## Calculated maximum gap near the Fermi level and maximum atomic spin moment of point defects in crystals that contain cadmium

The table covers 8 point defects in crystals that contain cadmium. Their maximum gap near the Fermi level and maximum atomic spin moment were obtained from calculations with LDA in GPAW. The crystal structures had been relaxed beforehand with PBE.

```
crystal     crystal structure                                      defect  max. gap near the Fermi level (eV)  max. spin moment of an atom (μB)
AlInCdO4                  R3m                  Ag-doped, cell of 28 atoms                                0.48                              0.31
ZnCd5Se5S                P3m1  Cd vacancy (site 3 of 5), cell of 35 atoms                                0.28                              0.00
MgCdPCl            I2_12_12_1           Cl interstitial, cell of 33 atoms                                1.16                              0.12
CdSnO3                    R-3                Sn vacancy, cell of 29 atoms                                0.29                              0.47
MgZn2CdO4                  Pm                  Au-doped, cell of 32 atoms                                0.50                              0.25
Cd2HgCl6                    –         Cd vacancy, sheet, cell of 26 atoms                                2.71                              0.14
CdAl2O4                spinel                Al vacancy, cell of 27 atoms                                2.15                              0.26
MgZnCd2Te4                I-4                Mg vacancy, cell of 31 atoms                                0.86                              0.00
```

No systematic dependence of the maximum atomic spin moment on the maximum gap near the Fermi level is apparent. Averaged over the 4 crystals that contain oxygen, the maximum atomic spin moment is 0.32 μB, against 0.07 μB for the rest.